# Zinc-doped crystals that contain nickel and their calculated distance to the site's neighbours and substitution energy

The table lists the distance to the site's neighbours and substitution energy of 12 zinc-doped crystals that contain nickel, as calculated with PET-OMat-S in UPET 0.3.1.

| crystal | crystal structure | defect | mean distance to neighbours (Å) | substitution energy (eV) |
|---|---|---|---|---|
| LaMgNi4 | F-43m | Zn-doped, cell of 24 atoms | 2.966 | 0.11 |
| Al4Co2NiIr | P4/mmm | Zn-doped, cell of 32 atoms | 2.717 | 1.46 |
| Ni3PtSi2Ge2 | Amm2 | Zn-doped, cell of 32 atoms | 2.690 | 1.41 |
| NiCuS2 | P3m1 | Zn-doped, cell of 36 atoms | 2.372 | -0.20 |
| Fe2Ni | Immm | Zn-doped, cell of 27 atoms | 2.560 | 0.16 |
| Ni3Si | Cu3Au type | Zn-doped, cell of 32 atoms | 2.519 | 1.23 |
| CoNi2Si6 | P-3m1 | Zn-doped, cell of 36 atoms | 2.466 | 2.88 |
| Al3Ni2 | P-3m1 | Zn-doped, cell of 30 atoms | 2.676 | 0.77 |
| Be4NiSi | F-43m | Zn-doped, cell of 24 atoms | 2.208 | 1.08 |
| Ni2Pt2SiGe3 | Pm | Zn-doped, cell of 32 atoms | 2.662 | 1.64 |
| NiCuSi | half-Heusler | Zn-doped, cell of 24 atoms | 2.363 | -0.32 |
| Al3NiPt | Cm | Zn-doped, −0.5% biaxial strain in the (11-20) plane, cell of 30 atoms | 2.772 | 0.83 |

Of all crystals listed, Zn-doped CoNi2Si6 has the highest substitution energy (2.88 eV), while Zn-doped NiCuSi has the lowest (-0.32 eV). Knowing the distance to the site's neighbours of a crystal in this table gives no clear indication of its substitution energy. Separating the 6 crystals that contain silicon from the rest gives a mean substitution energy of 1.32 eV for the former and 0.52 eV for the latter.

Only neutral defects are treated here, and the energies assume that atoms are exchanged with the pure elements.